Calculated minimum direct gap, electron affinity and ionisation energy for single layers

The following minimum direct gap, electron affinity and ionisation energy of 7 single layers were calculated with VASP at the r2SCAN+D3(BJ) level. The geometries were relaxed with PBEsol prior to these calculations.

| crystal | minimum direct gap (eV) | electron affinity (eV) | ionisation energy (eV) |
|---|---|---|---|
| MgZnCl4 | 5.485 | 2.81 | 8.236 |
| CaZnCl4 | 5.071 | 3.33 | 8.297 |
| ZnCdCl4 | 4.959 | 3.20 | 8.155 |
| GeP | 2.094 | 3.89 | 5.858 |
| Bi2Se3 | 1.567 | 4.93 | 6.178 |
| Bi2Te3 | 1.490 | 4.24 | 5.583 |
| PbP | 0.832 | 4.72 | 5.554 |

The minimum direct gap tends to follow the ionisation energy: a higher ionisation energy usually comes with a larger minimum direct gap. Compare CaZnCl4 with MgZnCl4: the ionisation energy is 8.297 eV against 8.236 eV, while the minimum direct gap is 5.071 eV against 5.485 eV, so the minimum direct gap of CaZnCl4 is smaller despite its higher ionisation energy. The 3 crystals that contain chlorine have a mean ionisation energy of 8.229 eV, the others one of 5.793 eV. CaZnCl4 has the highest ionisation energy in the table (8.297 eV), and PbP has the lowest ionisation energy (5.554 eV).